# Films with (100) faces: band gap, electron affinity and ionisation energy

The table lists the band gap, electron affinity and ionisation energy of 8 films with (100) faces, all calculated with r2SCAN+D3(BJ) in the unnamed plane-wave code. Structures used here come from an earlier relaxation with PBEsol.

```
crystal             crystal structure                     film  band gap (eV)  electron affinity (eV)  ionisation energy (eV)
Mg2SiSnN4(100)                    I-4                    4.7 Å          1.162                   3.325                   4.487
AlIn2Sb2As(100)                  Imm2                    6.6 Å          0.343                   4.577                   4.921
AlIn4As3P2(100)                 I-4m2                    4.2 Å          1.897                   3.548                   5.445
MgZn2Te3(100)                       –  11 Å, Te at the surface          2.346                   3.271                   5.617
Mg5Zn10Te9S6(100)                   –   11 Å, S at the surface          1.892                   3.733                   5.626
Mg5Zn10Te9Se6(100)                  –  11 Å, Se at the surface          2.122                   3.579                   5.700
Zn5Se2S3(100)                      C2                   17.3 Å          1.801                   4.152                   5.953
Sr2ZrTiO6(100)                   I4/m                    8.4 Å          3.405                   2.905                   6.310
```

Among these crystals, Sr2ZrTiO6(100) has the largest band gap, at 3.405 eV, while AlIn2Sb2As(100) has the smallest, at 0.343 eV. In general, a larger band gap goes with a smaller electron affinity in this table. Compare Mg5Zn10Te9S6(100) and Mg2SiSnN4(100). Although the band gap of Mg5Zn10Te9S6(100) is larger (1.892 eV against 1.162 eV), its electron affinity (3.733 eV) is larger than the 3.325 eV of Mg2SiSnN4(100).